**Calculated volume per atom, net spin moment per atom and bulk modulus of crystals of two elements**

With the unnamed code, the volume per atom, net spin moment per atom and bulk modulus were computed at the PBE level for 8 crystals of two elements, which are collected in the following table.

| crystal | volume per atom (Å³) | net moment per atom (μB) | bulk modulus (GPa) |
|---|---|---|---|
| VN (rock salt) | 8.7 | 0.00 | 316.27 |
| Fe4N (Pm-3m) | 10.9 | 1.99 | 185.78 |
| NiAg (P4/mmm) | 14.3 | 0.15 | 131.71 |
| CoAu (P4/mmm) | 14.6 | 0.88 | 158.69 |
| FePd3 (Pmmm) | 14.7 | 1.01 | 168.30 |
| Ti3Ag (Cu3Au type) | 17.2 | 0.16 | 113.00 |
| VO2 (I4/mmm) | 23.7 | 0.33 | 79.78 |
| In7Mo (Im-3m) | 24.3 | 0.24 | 47.70 |

Crystals with a larger volume per atom tend to have a lower bulk modulus. An exception to this tendency is FePd3: its volume per atom is larger than that of NiAg (14.7 Å³ against 14.3 Å³), yet its bulk modulus is higher (168.30 GPa against 131.71 GPa). Among the listed crystals, the bulk modulus of VN is highest and that of In7Mo is lowest, with 316.27 GPa and 47.70 GPa respectively.